**Distance to the site's neighbours and change in volume per atom in a set of point defects in crystals that contain selenium**

The table lists 10 point defects in crystals that contain selenium with their distance to the site's neighbours and change in volume per atom, calculated with SG4 in VASP 6.6.1.

```
crystal	crystal structure	defect	mean distance to neighbours (Å)	change in volume (%)
In2Ni3Se2	R-3m	S-doped, cell of 28 atoms	2.1443	-0.711
CdAg2SnSe2S2	Fmm2	O-doped, cell of 32 atoms	2.2403	-2.465
MgCu2SiSe4	Pmn2_1	S-doped, cell of 32 atoms	2.2840	-1.135
InCuSe2	I-42d	25% W	2.3791	5.529
Cu2ZnSnSe4	I-42m	Hf-doped, cell of 40 atoms	2.5294	-0.283
Ti5Se4	I4/m	Br-doped, cell of 27 atoms	2.6408	-0.038
In2CuAgTe2Se2	C2	Sb-doped, cell of 32 atoms	2.6852	-0.267
CdAg2SnSeS3	Cm	8.33% Cl	2.7687	1.242
MgSe	zinc blende	Sn-doped, cell of 54 atoms	2.8338	1.434
GaInCuAgSe4	I-4	Pb-doped, cell of 32 atoms	2.8890	4.933
```

Among these crystals, O-doped CdAg2SnSe2S2 has the smallest change in volume per atom, −2.465 %, while that of InCuSe2 with 25% W is largest, 5.529 %. A larger change in volume per atom tends to go with a larger distance to the site's neighbours in this table. For InCuSe2 with 25% W and Sb-doped In2CuAgTe2Se2, the change in volume per atom is 5.529 % and −0.267 %, and the distance to the site's neighbours is 2.3791 Å and 2.6852 Å. Here the crystal with the larger change in volume per atom has the smaller distance to the site's neighbours, against the tendency. Averaged over the 4 crystals that contain indium, the change in volume per atom is 2.371 %. For the remaining crystals the mean is −0.207 %.